### Calculated volume per atom and density for crystals of two elements

The table lists volume per atom and density for 6 crystals of two elements, calculated with PBEsol in VASP 6.6.1. The mean atomic mass is derived from the formula rather than computed.

| crystal | volume per atom (Å³) | density (g/cm³) | mean atomic mass (u) |
|---|---|---|---|
| TaSi2 (P6_222) | 14.3 | 9.2 | 79.0 |
| CdSe (rock salt) | 22.4 | 7.1 | 95.7 |
| SnO (Pmn2_1) | 18.1 | 6.2 | 67.4 |
| BN (P3m1) | 5.9 | 3.5 | 12.4 |
| Si3Ge (Cm) | 20.6 | 3.2 | 39.2 |
| Na2I (antifluorite) | 39.8 | 2.4 | 57.6 |

Crystals with a higher density mostly have a higher mean atomic mass. Against this tendency, BN has a higher density than Na2I (3.5 g/cm³ against 2.4 g/cm³) and still a lower mean atomic mass (12.4 u against 57.6 u). Na2I has heavier atoms than BN, yet its volume per atom of 39.8 Å³, against 5.9 Å³, outweighs this and makes it the less dense crystal. TaSi2 has the highest density in the table, 9.2 g/cm³. The lowest density, 2.4 g/cm³, belongs to Na2I.